Let me start with what is in the table: 13 elemental crystals and their Fermi velocity and elastic constant C44, each value from a GPAW 26.7.0 calculation with PBEsol.

| crystal | structure | mean Fermi velocity (×10⁵ m/s) | C44 (GPa) |
|---|---|---|---|
| Cs | fcc | 5.4 | 1.60 |
| Au | hcp | 12.7 | 25.94 |
| Au | I4/mmm | 13.7 | 44.76 |
| La | fcc | 4.7 | 22.40 |
| Y | fcc | 3.7 | 35.03 |
| Cd | I4/mmm | 14.5 | 31.44 |
| Re | fcc | 7.3 | 231.67 |
| Li | fcc | 7.9 | 11.30 |
| Pb | diamond | 8.4 | 13.44 |
| Y | P6_3/mmc | 2.6 | 23.81 |
| K | fcc | 8.1 | 2.83 |
| Sc | bcc | 2.3 | 32.86 |
| Lu | fcc | 3.7 | 37.29 |

Sorting these crystals by elastic constant C44 tells us nothing clear about their Fermi velocity.